Crystals that contain tellurium: calculated net spin moment per atom and Fermi velocity

We calculated the net spin moment per atom and Fermi velocity of 6 crystals that contain tellurium with AM05, using SIESTA, and collect the results in the table below. The structures entering the calculations were taken from an earlier relaxation with PBEsol. Unlike the other columns, the mean atomic mass does not result from the calculations and is obtained from the formula alone.

```
crystal          net moment per atom (μB)  mean Fermi velocity (×10⁵ m/s)  mean atomic mass (u)
CrCuTe2 (P-3m1)                      0.78                           4.386                    93
CrAuTe2 (P-3m1)                      0.80                           5.304                   126
RbMnTe2 (I-4m2)                      1.00                           3.892                    99
Mn2TeSe (P-6m2)                      0.00                           3.333                    79
MnFeTe2 (P-3m1)                      1.21                           3.364                    91
CrAgTe2 (P-3m1)                      0.78                           4.362                   104
```

Among the crystals considered, CrAuTe2 has the highest Fermi velocity (5.304 ×10⁵ m/s), whereas Mn2TeSe has the lowest Fermi velocity (3.333 ×10⁵ m/s). The Fermi velocity and the mean atomic mass are positively correlated: where the Fermi velocity is higher, the mean atomic mass is usually higher too.

Comparing CrCuTe2 and RbMnTe2 shows a deviation from this behaviour, since CrCuTe2 combines a higher Fermi velocity (4.386 ×10⁵ m/s against 3.892 ×10⁵ m/s) with a mean atomic mass that is lower (93 u against 99 u). For the 3 crystals that contain chromium, we obtain a mean Fermi velocity of 4.684 ×10⁵ m/s, while the rest average 3.530 ×10⁵ m/s. The steps down the group in the series CrCuTe2 4.386 ×10⁵ m/s, CrAgTe2 4.362 ×10⁵ m/s, CrAuTe2 5.304 ×10⁵ m/s do not produce a uniform change in the Fermi velocity.